## Table of density, effective electron mass and effective hole mass, crystals that contain zirconium

For 7 crystals that contain zirconium, the density, effective electron mass and effective hole mass were calculated with PBE+D3(BJ) using GPAW. The results are collected in the following table.

```
crystal      structure  density (g/cm³)  electron mass (mₑ)  hole mass (mₑ)
ZrHf3Se4S4          Pm              6.4                0.44           0.719
Zr2Hf2SnS10      P-3m1              5.0                0.59           0.709
ZrSn3Se2S6        C2/m              4.8                0.53           0.376
Zr2Sn3Se5S5       P3m1              5.1                0.57           0.333
ZrSn2Se2S4        P3m1              4.9                0.54           0.362
ZrSb2H2O6        P-3m1              4.3                0.64           2.483
ZrPbI2O2          P4mm              7.0                0.84           0.563
```

Within this set, the effective hole mass shows no evident dependence on the density. Taking the 4 crystals that contain tin as a group gives a mean density of 5.0 g/cm³, compared with 5.9 g/cm³ for the rest of the table. ZrPbI2O2 shows the highest density, 7.0 g/cm³, whereas ZrSb2H2O6 shows the lowest, 4.3 g/cm³.